The elastic constant C11, shear modulus and elastic constant C33 of 10 crystals of three elements are tabulated below. I obtained them from calculations with SevenNet-l3i5, carried out in SevenNet 0.13.0.

| crystal | C11 (GPa) | shear modulus (GPa) | C33 (GPa) |
|---|---|---|---|
| Sr5AlIn4 (P4/mmm) | 34.8 | 11.41 | 35.1 |
| AlTlSb2 (P-4m2) | 55.6 | 10.58 | 46.5 |
| Ga3In2P5 (R3m) | 107.5 | 34.67 | 126.9 |
| Al6As5P (P3m1) | 119.0 | 32.63 | 126.9 |
| TiNiSi4 (R-3m) | 134.4 | 34.97 | 225.8 |
| ScHf3Al12 (P4mm) | 141.6 | 31.88 | 140.6 |
| MgSb2O6 (P4_2/mnm) | 218.6 | 92.80 | 351.9 |
| Ta2Al3Rh (P6_3/mmc) | 240.0 | 59.29 | 277.0 |
| GdGa3O6 (R3) | 275.3 | 58.55 | 212.9 |
| TiNbN2 (P-6) | 321.2 | 99.25 | 542.1 |

No crystal in the table exceeds TiNbN2 in shear modulus (99.25 GPa), and none falls below AlTlSb2 (10.58 GPa). I see a tendency for the shear modulus to follow the elastic constant C33: where the elastic constant C33 is higher, the shear modulus is mostly higher too. An example against the trend: ScHf3Al12 has a higher elastic constant C33 than Ga3In2P5, 140.6 GPa compared with 126.9 GPa, and still a lower shear modulus, 31.88 GPa compared with 34.67 GPa.